### Crystals that contain nitrogen: volume per atom and band gap

The table lists volume per atom and band gap for 19 crystals that contain nitrogen, calculated with PBEsol+D3(BJ) in GPAW. Mean atomic mass is not a calculated result. It follows from the formula.

```
crystal        structure  mean atomic mass (u)  volume per atom (Å³)  band gap (eV)
Al2GaB3P3N3        P-62m                    24                 13.70            0.0
Ca3AuN             Pm-3m                    66                 20.84            0.0
CsN2              I4/mmm                    54                 23.81            0.0
AlGa2As2N          I-4m2                    55                 18.18            0.0
GaIn3N4             P3m1                    59                 14.23            0.0
CdSiN2               R3m                    42                 11.83            0.0
B2AsN              P-4m2                    28                  9.27            0.0
ZnGeN2               R3m                    42                 11.33            0.0
Ca3BiN             Pm-3m                    69                 21.86            0.3
B4AsN3             P-43m                    20                  7.56            0.4
Ga2InN3             P3m1                    49                 12.77            0.4
AlBAsN             P-6m2                    32                 14.62            0.5
GaBAsN             P-6m2                    42                 15.30            0.5
Li3N            P6_3/mmc                     9                  8.13            1.2
MgSiN2               R3m                    20                 10.67            1.6
GaN          zinc blende                    42                 11.68            1.7
Ca2IN               R-3m                    55                 21.24            2.1
AlB3N4             P-43m                    14                  6.89            3.4
BN           zinc blende                    12                  5.79            4.3
```

Volume per atom spans from 5.79 Å³ for BN to 23.81 Å³ for CsN2. A higher mean atomic mass generally goes with a larger volume per atom here, though not in every case. One exception: the mean atomic mass of ZnGeN2 is higher than that of Al2GaB3P3N3, 42 u against 24 u, yet its volume per atom, 11.33 Å³, is smaller than 13.70 Å³. Mean volume per atom: 21.31 Å³ for the 3 crystals that contain calcium, 12.23 Å³ for the others.